**Calculated band gap and surface energy of films with (100) faces**

The table below lists the band gap and surface energy of 16 films with (100) faces. All values were calculated with r2SCAN+D4 in the unnamed plane-wave code.

| crystal | crystal structure | film | band gap (eV) | surface energy (J/m²) |
|---|---|---|---|---|
| Th2Ga(100) | I4/mcm | 11.2 Å | 0.000 | 1.69 |
| Ba2Cu2O3(100) | C2/m | 19.4 Å | 2.115 | 0.62 |
| LaInO(100) | P4/nmm | 4.0 Å | 0.000 | 0.84 |
| Ag2S3(100) | Fdd2 | 9.0 Å | 1.014 | 0.50 |
| Ga2AgAsSe2(100) | I-4m2 | 10.0 Å | 0.000 | 0.62 |
| KAuS(100) | Cmcm | 12.5 Å | 2.436 | 0.29 |
| Ga5AsP3N(100) | Imm2 | 3.8 Å | 0.915 | 0.77 |
| InAg2BS4(100) | I-4 | 8.3 Å | 1.452 | 0.83 |
| MgCdHg3S5(100) | Imm2 | 8.3 Å | 1.437 | 0.44 |
| Sr2As(100) | I4/mmm | 4.8 Å | 0.000 | 0.34 |
| Al2BN3(100) | Cmc2_1 | 13.4 Å | 3.337 | 3.12 |
| LaBiTeO2(100) | I4mm | 6.1 Å | 0.381 | 1.07 |
| Ba2Sr2P2O(100) | I4/mmm | 7.2 Å | 0.000 | 0.97 |
| KAg2AsO4(100) | I-42m | 5.9 Å | 1.319 | 0.51 |
| CaH2(100) | Pnma | 11.8 Å | 3.640 | 0.69 |
| MgZn4O5(100) | C2/m | 8.7 Å | 0.000 | 2.48 |

The band gap does not follow the surface energy in any clear way across this set.